### Point defects in crystals that contain carbon and their gap between filled and empty levels, defect formation energy and outward shift of the neighbours

This table holds the gap between filled and empty levels, defect formation energy and outward shift of the neighbours of 8 point defects in crystals that contain carbon. The numbers come from PBEsol calculations run in VASP 6.6.1.

| crystal | crystal structure | defect | gap between filled and empty levels (eV) | defect formation energy (eV) | mean outward shift of neighbours (Å) |
|---|---|---|---|---|---|
| AlInTeC | R3m | Al vacancy, cell of 27 atoms | 0.000 | 3.04 | 0.376 |
| TiC | zinc blende | Ti vacancy, cell of 53 atoms | 0.000 | 8.25 | 0.266 |
| SiC | P6_3mc | Si-on-C antisite (site 1 of 3), cell of 48 atoms | 0.338 | 5.13 | 0.233 |
| RbC2N3 | Pbcm | Rb vacancy, cell of 23 atoms | 0.000 | 4.71 | 0.224 |
| Si4SnC5 | P3m1 | Sn-on-Si antisite (site 4 of 4), cell of 30 atoms | 0.549 | 2.22 | 0.196 |
| Si3SnC4 | P3m1 | Sn-on-Si antisite (site 1 of 3), cell of 32 atoms | 0.937 | 2.45 | 0.173 |
| TiSiC2 | P3m1 | Ti-on-Si antisite (site 2 of 2), −1.5% biaxial strain in the (0001) plane, cell of 32 atoms | 1.016 | 0.65 | 0.100 |
| Si3Sn2C5 | R3m | C-on-Si antisite (site 2 of 3), cell of 30 atoms | 0.674 | 4.66 | −0.222 |

Crystals with a larger gap between filled and empty levels tend to have a smaller outward shift of the neighbours. Take the Si-on-C antisite in SiC and the Rb vacancy in RbC2N3. The gap between filled and empty levels of the Si-on-C antisite in SiC is larger (0.338 eV vs. 0.000 eV), but its outward shift of the neighbours is larger (0.233 Å vs. 0.224 Å). This goes against the trend. 5 crystals in the table contain silicon. Their mean gap between filled and empty levels is 0.703 eV. For the others, the mean is 0.000 eV. Defect energies here refer to the pure elements as the source and sink of atoms. The defects are neutral.